# Calculated density of states near the Fermi level and work function for films with (001) faces

Let's look at 8 films with (001) faces. We use GPAW 26.7.0 with PW91 to calculate their density of states near the Fermi level and work function, and the table sums them up. We don't relax the structures in these runs. That step uses PBE, a different method, and happens first.

```
crystal	crystal structure	film	DOS within 0.2 eV of the Fermi level (states/eV per atom)	work function (eV)
Rh(001)	fcc	7.7 Å	2.1	5.1
Co(001)	fcc	7.0 Å	1.2	4.6
FeReMo(001)	–	13 Å, Re at the surface	1.0	5.3
Ta2Mo(001)	Fmmm	20.4 Å	1.0	4.7
TiSi2(001)	–	9 Å, Ti at the surface	0.8	3.7
HfN(001)	rock salt	4.5 Å	0.5	2.9
TiC(001)	–	9 Å, Ti at the surface	0.2	4.5
ScSb(001)	–	12 Å, Sc at the surface	0.2	4.3
```

If we compare any two crystals, the one with the larger work function most often has the higher density of states near the Fermi level as well. TiC(001) breaks this: its work function is 4.5 eV against 3.7 eV for TiSi2(001), so it has the larger work function, yet its density of states near the Fermi level of 0.2 states/eV per atom is lower than the 0.8 states/eV per atom of TiSi2(001).